Calculated values (PET-OMAD-S, UPET) of the longitudinal speed of sound and c-axis thermal expansion coefficient at 300 K are tabulated for 10 crystals of three elements.

```
crystal,structure,longitudinal speed of sound (km/s),c-axis thermal expansion coefficient at 300 K (×10⁻⁶/K)
Ca2PCl,R-3m,5.20,24.7
MgPb2Se3,P-3m1,3.45,-70.0
ZnBeS2,P3m1,6.50,6.1
Ga2AsP,P3m1,5.09,11.5
Ga2SbAs,P-4m2,4.22,10.4
HfTaC2,P-3m1,5.86,6.5
NaTiS2,R-3m,6.01,11.8
TiTaC2,R-3m,6.90,7.0
Sn3Te2S,P-3m1,3.56,70.2
LiTaO3,P6_322,6.65,12.1
```

- The longitudinal speed of sound is of no clear help in judging the c-axis thermal expansion coefficient at 300 K for these crystals.
- Averaged over the 3 crystals that contain tantalum, the longitudinal speed of sound is 6.47 km/s. Over the remaining crystals it is 4.86 km/s.
- The highest longitudinal speed of sound in the table is found for TiTaC2 (6.90 km/s), the lowest for MgPb2Se3 (3.45 km/s).